The table below gives the entropy at 298 K, lattice thermal conductivity at 300 K, density and volume per atom for 6 crystals of space group P-43m that contain nitrogen. All values were obtained from PBEsol calculations carried out in VASP 6.6.1.

| crystal | entropy at 298 K (J/(K·mol of atoms)) | lattice thermal conductivity at 300 K (W/(m K)) | density (g/cm³) | volume per atom (Å³) |
|---|---|---|---|---|
| AlB3N4 | 5.57 | 141 | 3.442 | 6.96 |
| B4AsN3 | 7.51 | 54 | 4.329 | 7.68 |
| Al3BN4 | 8.94 | 105 | 3.322 | 9.23 |
| InB3N4 | 9.61 | 16 | 5.284 | 7.99 |
| B4As3N | 13.39 | 108 | 5.127 | 11.42 |
| Ga4AsN3 | 21.73 | 29 | 5.946 | 13.82 |

The entropy at 298 K ranges from 5.57 J/(K·mol of atoms) for AlB3N4 to 21.73 J/(K·mol of atoms) for Ga4AsN3. For the majority of entries, a crystal whose entropy at 298 K is higher than that of another also has a larger volume per atom.

This trend is not without exceptions. InB3N4 has a higher entropy at 298 K than Al3BN4 (9.61 J/(K·mol of atoms) against 8.94 J/(K·mol of atoms)), yet its volume per atom is smaller (7.99 Å³ against 9.23 Å³). For the 3 crystals that contain arsenic, we obtain a mean entropy at 298 K of 14.21 J/(K·mol of atoms), while the rest average 8.04 J/(K·mol of atoms).